We calculated the elastic constant C12 and formation energy of 8 crystals of three elements with MACE-MPA-0. The runs were done in MACE 0.3.16. The table below collects the results.

| crystal | C12 (GPa) | formation energy (eV/atom) |
|---|---|---|
| Sc4GaIn (P-6m2) | 55 | −0.42 |
| Nb5VN6 (P-6) | 243 | −0.90 |
| LuZrHf2 (P-6m2) | 65 | 0.06 |
| TaAl3Ru2 (P4mm) | 154 | −0.57 |
| GaFe3Co4 (P4/mmm) | 77 | −0.14 |
| NiCuSn (I4mm) | 105 | −0.04 |
| AlCu2Ru (P4/mmm) | 159 | 0.03 |
| YGaAs2 (P3m1) | 29 | −0.57 |

No systematic dependence of the formation energy on the elastic constant C12 appears in these data. The formation energy spans from −0.90 eV/atom for Nb5VN6 to 0.06 eV/atom for LuZrHf2.